The table lists the density of states near the Fermi level and Fermi velocity of 6 elemental crystals, calculated with PBEsol+SOC in Elk. Structures come from a prior relaxation with LDA.

| crystal | structure | DOS within 0.2 eV of the Fermi level (states/eV per atom) | mean Fermi velocity (×10⁵ m/s) |
|---|---|---|---|
| Se | Pm-3m | 0.464 | 16.2 |
| Sn | I4/mmm | 0.515 | 15.3 |
| Te | Pm-3m | 0.544 | 15.1 |
| Au | I4/mmm | 0.290 | 13.4 |
| Co | I4/mmm | 1.232 | 3.5 |
| Ni | I4/mmm | 1.414 | 3.1 |

The density of states near the Fermi level ranges from 0.290 states/eV per atom for Au to 1.414 states/eV per atom for Ni. In most pairs, the crystal with the higher density of states near the Fermi level has the lower Fermi velocity. Compare Sn with Au: the density of states near the Fermi level is 0.515 states/eV per atom against 0.290 states/eV per atom, while the Fermi velocity is 15.3 ×10⁵ m/s against 13.4 ×10⁵ m/s, so Sn has the higher Fermi velocity despite the higher density of states near the Fermi level.